Band gap and mean nearest-neighbour distance of crystals of space group Pmn2_1

Each row is one of 8 crystals of space group Pmn2_1, and the columns give its band gap and mean nearest-neighbour distance as calculated with rev-vdW-DF2 using VASP.

| crystal | band gap (eV) | mean nearest-neighbour distance (Å) |
|---|---|---|
| NiCuAgSn | 0.0 | 2.662 |
| MnGeSeS | 0.0 | 2.549 |
| NbReTe2S2 | 0.0 | 2.539 |
| CdSe4S | 0.5 | 2.385 |
| CdPbTe2 | 0.7 | 2.898 |
| SiCN2 | 1.6 | 1.541 |
| Ga2NCl | 1.7 | 2.177 |
| SrSiS2F2 | 2.3 | 2.002 |

In most cases a crystal with a larger band gap than another has a smaller mean nearest-neighbour distance. Not every pair follows this. For CdPbTe2 and NbReTe2S2 the band gap is 0.7 eV and 0.0 eV, and the mean nearest-neighbour distance is 2.898 Å and 2.539 Å, so CdPbTe2 has the larger band gap but the larger mean nearest-neighbour distance.